We consider 10 crystals that contain nitrogen. For each of them, minimum direct gap, effective electron mass, volume per atom and formation energy were calculated with r2SCAN, using VASP.

```json
[
  {"crystal": "Sc3Al2BN6 (P3m1)", "minimum direct gap (eV)": 3.053, "electron mass (mₑ)": 0.724, "volume per atom (Å³)": 11.782, "formation energy (eV/atom)": -1.40},
  {"crystal": "Hf3Si3N8 (C2)", "minimum direct gap (eV)": 2.255, "electron mass (mₑ)": 0.687, "volume per atom (Å³)": 11.596, "formation energy (eV/atom)": -1.45},
  {"crystal": "ScCuNF (P3m1)", "minimum direct gap (eV)": 1.675, "electron mass (mₑ)": 0.571, "volume per atom (Å³)": 14.722, "formation energy (eV/atom)": -1.61},
  {"crystal": "Zr3Si6Ge3N16 (P1)", "minimum direct gap (eV)": 3.297, "electron mass (mₑ)": 0.548, "volume per atom (Å³)": 12.381, "formation energy (eV/atom)": -1.03},
  {"crystal": "Mg2TaN3 (C2/m)", "minimum direct gap (eV)": 1.888, "electron mass (mₑ)": 0.410, "volume per atom (Å³)": 10.379, "formation energy (eV/atom)": -1.37},
  {"crystal": "AlB3N4 (P-43m)", "minimum direct gap (eV)": 4.161, "electron mass (mₑ)": 0.396, "volume per atom (Å³)": 6.986, "formation energy (eV/atom)": -1.13},
  {"crystal": "YAlN2 (P3m1)", "minimum direct gap (eV)": 2.937, "electron mass (mₑ)": 0.265, "volume per atom (Å³)": 14.250, "formation energy (eV/atom)": -1.46},
  {"crystal": "Al5GaP4N2 (Cm)", "minimum direct gap (eV)": 0.663, "electron mass (mₑ)": 0.222, "volume per atom (Å³)": 16.637, "formation energy (eV/atom)": -0.73},
  {"crystal": "Sn3N4 (P31c)", "minimum direct gap (eV)": 0.732, "electron mass (mₑ)": 0.125, "volume per atom (Å³)": 16.933, "formation energy (eV/atom)": 0.18},
  {"crystal": "GaIn4BN6 (P3)", "minimum direct gap (eV)": 0.611, "electron mass (mₑ)": 0.094, "volume per atom (Å³)": 12.882, "formation energy (eV/atom)": -0.20}
]
```

The effective electron mass ranges from 0.094 mₑ for GaIn4BN6 to 0.724 mₑ for Sc3Al2BN6. So Sc3Al2BN6 has the largest value, and GaIn4BN6 has the smallest. The formation energy and the effective electron mass are roughly opposed here. A higher formation energy generally comes with a smaller effective electron mass. An exception to the trend: Zr3Si6Ge3N16 has a higher formation energy than YAlN2 (−1.03 eV/atom against −1.46 eV/atom), but a larger effective electron mass (0.548 mₑ against 0.265 mₑ). Likewise, Sc3Al2BN6 does not follow the tendency when set beside ScCuNF. Its formation energy of −1.40 eV/atom is higher than the −1.61 eV/atom of ScCuNF. Its effective electron mass of 0.724 mₑ is nevertheless larger than the 0.571 mₑ of ScCuNF. Take Hf3Si3N8 (formation energy −1.45 eV/atom) and YAlN2 (formation energy −1.46 eV/atom). These values are close. The effective electron masses, 0.687 mₑ and 0.265 mₑ, are not.